The table lists the band gaps of 9 crystals that contain magnesium, calculated with HSE06@PBE in GPAW. Structural relaxation had been performed beforehand with r2SCAN. The column for mean atomic mass followed from the composition alone and did not depend on the calculations.

| crystal | band gap (eV) | mean atomic mass (u) |
|---|---|---|
| Mg2SnF6 (P-62m) | 5.19 | 31.26 |
| Na4Mg2SeS3 (Pmm2) | 3.54 | 31.57 |
| Mg6CdHgF16 (C2/m) | 5.48 | 31.78 |
| Mg3Zn2CdO6 (Cm) | 3.12 | 34.34 |
| Mg3ZnCd2O6 (P1) | 2.82 | 38.26 |
| Mg4Ta2O9 (P-3c1) | 6.17 | 40.21 |
| MgCdS2 (P3m1) | 2.92 | 50.21 |
| MgAg2HgAs2S6 (P1) | 2.37 | 65.24 |
| MgZn4Hg3S8 (R3m) | 1.81 | 71.50 |

In general, a larger band gap went together with a lower mean atomic mass, although not in every case. The comparison of Mg4Ta2O9 with Na4Mg2SeS3 ran counter to this: a band gap of 6.17 eV against 3.54 eV came with a mean atomic mass of 40.21 u against 31.57 u, so the mean atomic mass of Mg4Ta2O9 was higher. The mean band gap was 2.66 eV among the 4 crystals that contain sulfur and 4.56 eV among the others. Among these crystals, the band gap was largest for Mg4Ta2O9, with 6.17 eV, and smallest for MgZn4Hg3S8, with 1.81 eV.